**Results: Young's modulus and longitudinal speed of sound of crystals of space group P4/mbm**

The values of Young's modulus and longitudinal speed of sound shown here for 14 crystals of space group P4/mbm come from PET-MAD-S 1.6 calculations carried out in UPET.

```
crystal   Young's modulus (GPa)  longitudinal speed of sound (km/s)
TiTa2Si2                 305.84                                5.79
TiNb2Si2                 271.48                                7.07
YB2C2                    261.25                                8.58
LuB2C2                   251.08                                6.33
LaB2C2                   230.87                                7.05
Zr2TiSi2                 212.74                                6.67
La2Pd2Bi                  65.39                                3.25
Th3Al2                    56.32                                3.06
Na3SiH7                   34.90                                5.48
Rb3SiH7                   22.21                                3.23
KAsTe2                    21.55                                2.49
KCaI3                     20.30                                2.81
CsPbI3                    17.40                                2.26
Cs2IF                     16.23                                2.22
```

Crystals with a higher longitudinal speed of sound mostly show a higher Young's modulus as well, with some exceptions. One exception is LaB2C2 against TiTa2Si2: LaB2C2 has the higher longitudinal speed of sound (7.05 km/s against 5.79 km/s), yet its Young's modulus is lower, at 230.87 GPa compared with 305.84 GPa.